Calculated distance to the site's neighbours and change in volume per atom for point defects in crystals that contain selenium

This table collects calculated distance to the site's neighbours and change in volume per atom for 8 point defects in crystals that contain selenium. The method throughout is PBE+D3(BJ), and the program is GPAW.

```
crystal,crystal structure,defect,mean distance to neighbours (Å),change in volume (%)
Ge4SeS7,P3m1,3.57% P,2.436,-0.41
Mo4Te3Se2S3,P3m1,16.7% Sb,2.707,-0.11
Ga2SeS,P3m1,"Sb-doped, cell of 48 atoms",2.589,0.08
GaIn3Se3S,P3m1,16.7% Cd,2.531,0.26
WMoSe4,P-3m1,12.5% Bi,2.952,3.06
GaInTeSe,R3m,25% Br,2.780,3.07
Se,P3_121,11.1% Br,2.903,3.79
W4Se7S,Pm,14.3% Bi,2.924,3.79
```

For the 5 crystals that contain sulfur, the mean change in volume per atom comes to 0.72 %. The remaining crystals give a mean of 3.31 %. As a rule, crystals with a larger distance to the site's neighbours also have a larger change in volume per atom, though the tendency is not strict. Mo4Te3Se2S3 with 16.7% Sb and GaIn3Se3S with 16.7% Cd show an exception. The distance to the site's neighbours is larger for Mo4Te3Se2S3 with 16.7% Sb (2.707 Å, against 2.531 Å for GaIn3Se3S with 16.7% Cd), yet the change in volume per atom of Mo4Te3Se2S3 with 16.7% Sb is smaller: -0.11 % against 0.26 %.